### Lithium interstitials in crystals that contain arsenic and their calculated maximum gap near the Fermi level and defect formation energy

For 7 lithium interstitials in crystals that contain arsenic, the maximum gap near the Fermi level and defect formation energy were calculated with PBE, using VASP. The results are given in the table below.

| crystal | crystal structure | defect | max. gap near the Fermi level (eV) | defect formation energy (eV) |
|---|---|---|---|---|
| Al3As2P | C222 | Li interstitial, cell of 25 atoms | 1.23 | 0.416 |
| AuAsO4 | C2/c | Li interstitial, cell of 37 atoms | 1.70 | -2.417 |
| Ba3AlAs3 | Cmce | Li interstitial, cell of 29 atoms | 0.71 | 0.403 |
| Ga3AlAs4 | Pm | Li interstitial, cell of 33 atoms | 0.40 | 0.155 |
| Al2AsP | P3m1 | Li interstitial, cell of 37 atoms | 1.69 | 0.572 |
| AlAs | zinc blende | Li interstitial, cell of 33 atoms | 1.44 | 0.498 |
| MgSiAs2 | I-42d | Li interstitial, cell of 33 atoms | 1.13 | 0.373 |

There is no clear tendency linking the maximum gap near the Fermi level to the defect formation energy here. The highest defect formation energy in the table belongs to the Li interstitial in Al2AsP, at 0.572 eV, and the lowest to the Li interstitial in AuAsO4, at -2.417 eV. Each defect is taken to be neutral, and its energy is referred to the pure elements as the source and sink of atoms.